Crystals of four elements: Drude plasma energy and elastic constant C11

This table covers 13 crystals of four elements. For each one it gives the Drude plasma energy and elastic constant C11. We calculated these with PBEsol, using the unnamed code.

```
crystal    structure  Drude plasma energy (eV)  C11 (GPa)
TiAlCN           R3m                      1.66        512
V2WCN2          P3m1                      2.07        678
NbCuPtRu        P4mm                      3.02        312
ZrHfAsC         P3m1                      3.59        251
ZrNbCN          P3m1                      3.64        527
TiAlWMo        F-43m                      3.68        221
TaWSi2Ge2       P4mm                      3.88        325
Al3CoNiRu       P4mm                      4.06        298
NbAlNiRu        P4mm                      4.71        263
HfTiPC        P4/mmm                      5.18        318
HfWMoC3         P3m1                      5.27        563
Zr2NbCN2       P-3m1                      5.92        498
HfTi2CN2       P-3m1                      6.08        500
```

In the table, the elastic constant C11 ranges from 221 GPa for TiAlWMo to 678 GPa for V2WCN2. So V2WCN2 has the highest elastic constant C11 and TiAlWMo the lowest elastic constant C11. We see no clear link between the elastic constant C11 and the Drude plasma energy here. A similar elastic constant C11 does not mean a similar Drude plasma energy. NbCuPtRu and HfTiPC have 312 GPa and 318 GPa for elastic constant C11. For Drude plasma energy they have 3.02 eV and 5.18 eV. We split the table into two groups. The 5 crystals that contain nitrogen have a mean elastic constant C11 of 543 GPa. The others average 319 GPa.